In the table that follows, 18 crystals that contain mercury are listed together with their volume per atom and density. These values were not measured but calculated, with PET-OMat-S in UPET.

```
crystal      structure  volume per atom (Å³)  density (g/cm³)
MgHgAsBr           R3m                31.750            4.965
LiCuHgI4          P222                36.358            5.081
Cd4HgS5           Imm2                26.306            5.116
Cd3HgS4             Cm                26.378            5.241
KHgSb            P-6m2                36.891            5.423
Ga3InHg2Se8         C2                28.211            5.705
Zn5HgTe5S           Cm                29.009            5.713
Cd2HgSe2S         Imm2                28.892            5.895
CuAgHgGeSe4       Ama2                26.010            6.069
Hg5Se3S2         I-4m2                29.255            7.402
Eu2InHg        Heusler                30.608            8.400
Hg3PbS4          Pm-3m                22.904            8.493
Al3Ni12Hg       P4/mmm                11.732            8.721
Hg3As2           Pn-3m                28.359            8.802
GdCdHgPt         F-43m                21.921           12.600
Hg4Pt            Im-3m                25.898           12.791
Ga2Hg3Pt3           Pm                20.903           13.172
Mg2Hg3Pt3           Pm                19.407           13.216
```

Where the volume per atom was larger, the density was mostly lower. This did not hold for Eu2InHg and Cd4HgS5. The volume per atom of Eu2InHg was larger (30.608 Å³ against 26.306 Å³), while its density was higher (8.400 g/cm³ against 5.116 g/cm³). Although the atoms of Eu2InHg took up more room than those of Cd4HgS5, Eu2InHg had the higher density. This was because its atoms were heavier on average, 154.8 u compared with 81.1 u, and density is mean atomic mass over volume per atom. The comparison of Hg5Se3S2 with Cd3HgS4 gave one more exception. In spite of the larger volume per atom of Hg5Se3S2, 29.255 Å³ compared with 26.378 Å³, its density of 7.402 g/cm³ was higher than the 5.241 g/cm³ of Cd3HgS4. The higher density of Hg5Se3S2 came from its heavier atoms. Their mean mass of 130.4 u exceeded the 83.3 u of Cd3HgS4 by enough to outweigh the larger volume per atom of Hg5Se3S2, as density is the mean atomic mass divided by that volume. The crystals Cd3HgS4 and Hg4Pt had nearly the same volume per atom, 26.378 Å³ and 25.898 Å³, but clearly different values of the density: 5.241 g/cm³ and 12.791 g/cm³.